We calculated the maximum atomic spin moment and band gap on the k-point mesh of 7 crystals that contain calcium with PBE+U, running VASP, and the values are set out in the table below. A gap below 0.1 eV counts as zero.

| crystal | max. spin moment of an atom (μB) | gap on the k-point mesh (eV) |
|---|---|---|
| CaMn3Pt4O12 (Immm) | 4.5 | 0.00 |
| Ba2Ca2GdGe9 (R3m) | 7.0 | 0.00 |
| Ca4Fe8NiO17 (P1) | 4.3 | 1.24 |
| CaV2Cd2O7 (Cmc2_1) | 1.0 | 1.31 |
| CaFe3O4 (R-3c) | 3.7 | 1.85 |
| CaV2P2O10 (Fdd2) | 1.1 | 1.86 |
| CaLiNiF6 (P-31c) | 2.3 | 2.51 |

A similar band gap on the k-point mesh did not mean a similar maximum atomic spin moment. The crystals CaFe3O4 and CaV2P2O10 had a band gap on the k-point mesh of 1.85 eV and 1.86 eV, but a maximum atomic spin moment of 3.7 μB and 1.1 μB. Crystals with a larger band gap on the k-point mesh tended to have a smaller maximum atomic spin moment. One exception was CaLiNiF6: its band gap on the k-point mesh was larger than that of CaV2Cd2O7 (2.51 eV against 1.31 eV), yet its maximum atomic spin moment, 2.3 μB, was larger than the 1.0 μB of CaV2Cd2O7.